# Computed density of states near the Fermi level, outward shift of the neighbours and maximum shift of a host atom in a set of indium vacancies

Listed here are 10 indium vacancies together with their density of states near the Fermi level, outward shift of the neighbours and maximum shift of a host atom. The values were computed with PBEsol in the unnamed plane-wave code.

```
crystal	crystal structure	defect	DOS within 0.4 eV of the Fermi level (states/eV per atom)	mean outward shift of neighbours (Å)	max. shift of a host atom (Å)
In3Cu8Sn	R3m	In vacancy (next to 12 Cu and 4 In), cell of 35 atoms	0.304	-0.087	0.8
In2AsN	R3m	In vacancy (3-fold site), cell of 51 atoms	0.192	0.548	0.6
GaIn2Sb3	P3m1	In vacancy (site 2 of 2), cell of 23 atoms	0.348	-0.445	0.5
GaInTe2	Pm	In vacancy (site 3 of 3), cell of 23 atoms	0.360	-0.030	0.3
Ba4Mg2In2Si3Ge	Fmm2	In vacancy, cell of 23 atoms	0.509	0.010	0.2
In4Te3	R-3m	In vacancy (next to 6 Te), cell of 27 atoms	0.407	-0.015	0.2
In4Au	I4/mmm	In vacancy (12-fold site), cell of 24 atoms	0.415	-0.079	0.1
In5Sn	R32	In vacancy (next to 10 In and 2 Sn), +2% biaxial strain in the (0001) plane, cell of 23 atoms	0.516	-0.051	0.1
Ca3InO	Pm-3m	In vacancy, cell of 34 atoms	0.467	0.064	0.1
InNi3Sn2	P6/mmm	In vacancy, cell of 35 atoms	0.490	0.034	0.0
```

Among these crystals the maximum shift of a host atom is largest for the In vacancy in In3Cu8Sn (0.8 Å) and smallest for the In vacancy in InNi3Sn2 (0.0 Å). A higher density of states near the Fermi level mostly goes together with a smaller maximum shift of a host atom in this table.

Compared with the In vacancy in In4Au, the In vacancy in Ba4Mg2In2Si3Ge has a higher density of states near the Fermi level, 0.509 states/eV per atom against 0.415 states/eV per atom. Its maximum shift of a host atom, however, is larger: 0.2 Å against 0.1 Å. The tendency is broken by the In vacancy in In5Sn and the In vacancy in InNi3Sn2 as well. The density of states near the Fermi level is higher for the In vacancy in In5Sn (0.516 states/eV per atom) than for the In vacancy in InNi3Sn2 (0.490 states/eV per atom), while the maximum shift of a host atom of the In vacancy in In5Sn (0.1 Å) is larger than the maximum shift of a host atom of the In vacancy in InNi3Sn2 (0.0 Å).